The following table holds the change in volume per atom, maximum gap near the Fermi level, substitution energy and distance to the site's neighbours of 8 niobium-doped crystals. Each value was obtained from a PBE calculation in VASP.

```json
[
  {"crystal": "W3MoO12", "crystal structure": "P4", "defect": "Nb-doped, cell of 32 atoms", "change in volume (%)": 2.69, "max. gap near the Fermi level (eV)": 0.3, "substitution energy (eV)": 0.0, "mean distance to neighbours (Å)": 1.9351},
  {"crystal": "WO3", "crystal structure": "P4/nmm", "defect": "Nb-doped, cell of 32 atoms", "change in volume (%)": 0.89, "max. gap near the Fermi level (eV)": 0.9, "substitution energy (eV)": -0.1, "mean distance to neighbours (Å)": 1.9413},
  {"crystal": "SrTiO3", "crystal structure": "cubic perovskite", "defect": "Nb-doped, cell of 40 atoms", "change in volume (%)": 1.25, "max. gap near the Fermi level (eV)": 1.9, "substitution energy (eV)": 1.0, "mean distance to neighbours (Å)": 1.9831},
  {"crystal": "TiGeO4", "crystal structure": "Cmmm", "defect": "Nb-doped, cell of 24 atoms", "change in volume (%)": 1.85, "max. gap near the Fermi level (eV)": 1.2, "substitution energy (eV)": 1.2, "mean distance to neighbours (Å)": 1.9966},
  {"crystal": "Zr3HfO8", "crystal structure": "P-4m2", "defect": "Nb-doped, cell of 48 atoms", "change in volume (%)": -0.28, "max. gap near the Fermi level (eV)": 3.3, "substitution energy (eV)": 3.3, "mean distance to neighbours (Å)": 2.0031},
  {"crystal": "ZrHfTi2O8", "crystal structure": "Imm2", "defect": "Nb-doped, cell of 36 atoms", "change in volume (%)": 1.14, "max. gap near the Fermi level (eV)": 2.4, "substitution energy (eV)": 1.4, "mean distance to neighbours (Å)": 2.0119},
  {"crystal": "HfTiO4", "crystal structure": "Pmma", "defect": "Nb-doped, cell of 24 atoms", "change in volume (%)": 1.59, "max. gap near the Fermi level (eV)": 2.2, "substitution energy (eV)": 1.3, "mean distance to neighbours (Å)": 2.0131},
  {"crystal": "Si4SnC5", "crystal structure": "P3m1", "defect": "Nb-doped, cell of 40 atoms", "change in volume (%)": -0.99, "max. gap near the Fermi level (eV)": 1.2, "substitution energy (eV)": -1.2, "mean distance to neighbours (Å)": 2.0545}
]
```

At 3.3 eV, the maximum gap near the Fermi level of Nb-doped Zr3HfO8 is the largest in the table. At the other end stands Nb-doped W3MoO12, with 0.3 eV. On the whole, the crystals with the higher substitution energy are also those with the larger maximum gap near the Fermi level. One exception is Nb-doped W3MoO12. Its substitution energy of 0.0 eV exceeds the -1.2 eV of Nb-doped Si4SnC5, but its maximum gap near the Fermi level (0.3 eV) is smaller than that of Nb-doped Si4SnC5 (1.2 eV). The defect energies are for neutral defects. They assume that atoms are exchanged with the pure elements.